The table covers 15 point defects in crystals that contain germanium. Their distance to the site's neighbours, change in volume per atom and substitution energy were not measured but calculated, using PET-OMat-S as implemented in UPET 0.3.1.

| crystal | crystal structure | defect | mean distance to neighbours (Å) | change in volume (%) | substitution energy (eV) |
|---|---|---|---|---|---|
| Ge5Sn | P3m1 | Mn-doped, cell of 24 atoms | 2.44 | -2.952 | 1.10 |
| MnGaGe | P4/nmm | As-doped, cell of 24 atoms | 2.66 | 0.262 | 0.08 |
| SiGeSnN4 | P2_1/m | Ce-doped, cell of 28 atoms | 2.19 | 2.087 | -2.64 |
| SiGe2Sn3 | P3m1 | As-doped, cell of 24 atoms | 2.70 | 1.383 | -0.20 |
| Si4Ge2SnC3 | P3m1 | P-doped, cell of 30 atoms | 2.24 | 4.436 | 0.40 |
| Si15Ge | Amm2 | P-doped, cell of 32 atoms | 2.36 | -0.637 | 0.11 |
| SiGe7 | Cmm2 | Al-doped, −1% biaxial strain in the (110) plane, cell of 32 atoms | 2.45 | 0.180 | 0.28 |
| Si3GeO8 | P2/m | B-doped, cell of 48 atoms | 1.95 | 1.180 | 4.84 |
| Si3Ge3N8 | Cc | B-doped, cell of 28 atoms | 1.63 | -4.219 | 0.16 |
| GeSnO4 | Pmn2_1 | Sb-doped, cell of 24 atoms | 2.03 | 0.828 | 1.26 |
| SiGe | Amm2 | B-doped, −1.2% biaxial strain in the (100) plane, cell of 32 atoms | 2.14 | -1.274 | 0.61 |
| Si2Ge9Sn | P3m1 | Bi-doped, cell of 48 atoms | 2.73 | 0.826 | 0.72 |
| Si5Ge3 | P3m1 | Sb-doped, cell of 32 atoms | 2.62 | 1.982 | 0.75 |
| Si3GeSn2N8 | C2 | Al-doped, cell of 28 atoms | 1.88 | 1.743 | 0.69 |
| Co4Si3Ge | R3 | As-doped, cell of 32 atoms | 2.59 | 0.172 | 0.53 |

The highest substitution energy in the table belonged to B-doped Si3GeO8 (4.84 eV), the lowest to Ce-doped SiGeSnN4 (-2.64 eV). Knowing the distance to the site's neighbours of a crystal here gave no clear indication of its substitution energy. Averaged over the 3 crystals that contain nitrogen, the substitution energy was -0.60 eV. For the remaining crystals the mean was 0.87 eV. Only neutral defects were considered, and each energy assumes that atoms were exchanged with the pure elements.